For 14 crystals of space group P-6m2, the maximum zone-centre phonon frequency without LO shift and bulk modulus given below were obtained from PET-OMat-S calculations performed in UPET 0.3.1.

```
crystal     max. phonon at Γ, no LO shift (cm⁻¹)  bulk modulus (GPa)
NbWB4                                      882.8               289.6
ZrWB4                                      878.6               253.0
Y5GaN6                                     691.4               126.6
La2TaNbN4                                  656.5               204.8
Ti4AlCdC2                                  644.4               123.2
NbMo2CN2                                   604.5               339.2
Y2Mn2N3Cl3                                 568.4                48.9
ScV2BrN2                                   500.1               116.7
Ni2Ru2SiGe                                 351.4               219.9
Ni2PI                                      282.1                88.6
SrMgGe                                     274.8                31.8
Na6SiTe                                    226.7                16.5
InPd4                                      200.9               127.2
K6AsP                                      146.8                12.7
```

The bulk modulus ranges from 12.7 GPa for K6AsP to 339.2 GPa for NbMo2CN2. For the majority of entries, a higher maximum zone-centre phonon frequency without LO shift is accompanied by a higher bulk modulus.

The tendency does not hold for Y2Mn2N3Cl3 relative to InPd4: with 568.4 cm⁻¹ against 200.9 cm⁻¹, Y2Mn2N3Cl3 has the higher maximum zone-centre phonon frequency without LO shift, but its bulk modulus of 48.9 GPa is lower than that of InPd4, 127.2 GPa. A similar departure occurs for Ti4AlCdC2 and Ni2Ru2SiGe. Although Ti4AlCdC2 has the higher maximum zone-centre phonon frequency without LO shift (644.4 cm⁻¹, compared with 351.4 cm⁻¹ for Ni2Ru2SiGe), the bulk modulus of Ti4AlCdC2 is lower, at 123.2 GPa against 219.9 GPa. The 3 crystals that contain niobium have a mean bulk modulus of 277.9 GPa, the others one of 105.9 GPa. Calculations of this kind do not establish whether all of these crystals can be made, and some of them exist only on paper.